# Table of elastic constant C44 and lattice parameter a for crystals of space group P4/mmm that contain selenium

For each of 12 crystals of space group P4/mmm that contain selenium, the table gives elastic constant C44 and lattice parameter a. Values are results of SevenNet-l3i5 calculations carried out with SevenNet.

| crystal | C44 (GPa) | a (Å) |
|---|---|---|
| Zn2SeS | 41 | 3.72 |
| Mg6TeSe2S3 | 37 | 3.87 |
| Mg3ZnSe4 | 36 | 3.88 |
| Mg4Te2SeS | 29 | 4.02 |
| Zn4Te2SeS | 25 | 3.92 |
| Ca2ZnCdSe4 | 22 | 5.79 |
| Cd4Te2SeS | 22 | 4.18 |
| MnCrSe2 | 20 | 3.78 |
| CdPbSeS | 19 | 4.20 |
| GePbSeS | 18 | 4.17 |
| Hg4Te2SeS | 14 | 4.23 |
| KLaHf2Se6 | 14 | 5.20 |

The lattice parameter a ranges from 3.72 Å for Zn2SeS to 5.79 Å for Ca2ZnCdSe4. In general, the elastic constant C44 is lower where the lattice parameter a is larger. The relation is a tendency, not a rule. A counterexample is Mg4Te2SeS against MnCrSe2: its lattice parameter a is larger (4.02 Å against 3.78 Å), but its elastic constant C44 of 29 GPa is higher than the 20 GPa of MnCrSe2. The 3 crystals that contain cadmium have a mean lattice parameter a of 4.72 Å. For the others the mean is 4.09 Å. With almost equal lattice parameters a, 3.88 Å for Mg3ZnSe4 and 3.92 Å for Zn4Te2SeS, the two crystals differ clearly in elastic constant C44, at 36 GPa and 25 GPa. In the series Zn4Te2SeS 3.92 Å, Cd4Te2SeS 4.18 Å, Hg4Te2SeS 4.23 Å, where one element is replaced by the next heavier member of its group, the lattice parameter a rises monotonically.